Table of elastic constant C11, density and volume per atom for crystals that contain titanium

Below are 19 crystals that contain titanium. We calculated their elastic constant C11, density and volume per atom with SevenNet-0, using SevenNet 0.13.0. Note the difference: the mean atomic mass is not computed. It is fixed by the formula.

| crystal | C11 (GPa) | density (g/cm³) | mean atomic mass (u) | volume per atom (Å³) |
|---|---|---|---|---|
| Sr2TiN2Cl2 (I4/mmm) | 163.4 | 4.14 | 46.00 | 18.471 |
| TiAlCoRu (F-43m) | 270.5 | 7.27 | 58.71 | 13.417 |
| HfTiCN (I-4m2) | 551.0 | 9.42 | 63.09 | 11.124 |
| TiTaCo2 (P4/mmm) | 152.2 | 10.54 | 86.67 | 13.650 |
| Ti5NbN6 (P-3m1) | 442.4 | 5.84 | 34.69 | 9.860 |
| Hf4TiCN4 (R3m) | 402.9 | 12.09 | 82.99 | 11.401 |
| NaLaTi2O6 (Fm-3m) | 318.4 | 4.94 | 35.36 | 11.883 |
| Ti2TaSiC2 (P-6m2) | 317.1 | 7.33 | 54.80 | 12.407 |
| Sr2TiCrO6 (P4/mmm) | 215.5 | 5.15 | 37.11 | 11.965 |
| Hf2TiC3 (P-3m1) | 440.9 | 10.32 | 73.48 | 11.828 |
| BaCaZrTiO6 (P4mm) | 203.0 | 4.76 | 41.25 | 14.391 |
| Ti3V3Si2Ge (P-6) | 246.1 | 5.37 | 47.25 | 14.602 |
| CaTi2SnO6 (Fm-3m) | 300.9 | 4.83 | 35.05 | 12.050 |
| TiWN (P3m1) | 416.9 | 11.39 | 81.90 | 11.945 |
| TiCo2RuSi4 (R-3m) | 299.9 | 6.29 | 47.39 | 12.519 |
| Ti2CuAg (P3m1) | 112.1 | 6.79 | 66.79 | 16.338 |
| Ti2MoGe2 (P4/mbm) | 230.0 | 7.05 | 67.39 | 15.878 |
| TiMoC (I-4m2) | 455.2 | 6.75 | 51.94 | 12.788 |
| HfTiSiGeO8 (I-4m2) | 341.8 | 5.73 | 37.92 | 10.982 |

Of all crystals in the table, HfTiCN has the highest elastic constant C11 (551.0 GPa). Ti2CuAg has the lowest elastic constant C11 (112.1 GPa). As a rule, a higher elastic constant C11 comes with a smaller volume per atom. There may be exceptions. Take TiMoC and NaLaTi2O6. The elastic constant C11 of TiMoC is higher (455.2 GPa vs. 318.4 GPa), but its volume per atom is larger (12.788 Å³ vs. 11.883 Å³). This goes against the trend. There is a further exception. TiAlCoRu has a higher elastic constant C11 than Sr2TiCrO6, 270.5 GPa against 215.5 GPa. Its volume per atom, however, is larger. The values are 13.417 Å³ for TiAlCoRu and 11.965 Å³ for Sr2TiCrO6. Group the crystals by whether they contain carbon. The 5 that do have a mean elastic constant C11 of 433.4 GPa. Those that do not have a mean of 265.2 GPa.